### Computed formation energy, band gap and mean nearest-neighbour distance for crystals of two elements

Listed here are the formation energy, band gap and mean nearest-neighbour distance of 9 crystals of two elements. Each value was computed with r2SCAN+D3(BJ) in the unnamed code.

| crystal | formation energy (eV/atom) | band gap (eV) | mean nearest-neighbour distance (Å) |
|---|---|---|---|
| Te2C (R-3c) | 1.1307 | 1.2 | 1.90 |
| CS2 (R-3c) | 0.2002 | 3.1 | 1.55 |
| Ga7In (I4/mmm) | 0.1368 | 0.0 | 2.87 |
| Ga3In5 (Fmmm) | 0.0852 | 0.0 | 3.07 |
| InBi (zinc blende) | -0.0488 | 0.0 | 2.91 |
| InAs (zinc blende) | -0.3694 | 0.2 | 2.63 |
| IrO2 (rutile) | -0.9485 | 0.0 | 1.95 |
| NbF4 (I4/mmm) | -3.1596 | 0.0 | 1.94 |
| Al2O3 (R-3c) | -3.3550 | 7.2 | 1.85 |

The mean nearest-neighbour distance is largest for Ga3In5 (3.07 Å) and smallest for CS2 (1.55 Å). A larger mean nearest-neighbour distance goes with a smaller band gap in most cases here. This does not hold for InAs and NbF4. InAs has the larger mean nearest-neighbour distance of the two, 2.63 Å against 1.94 Å. Its band gap of 0.2 eV is larger than the 0.0 eV of NbF4.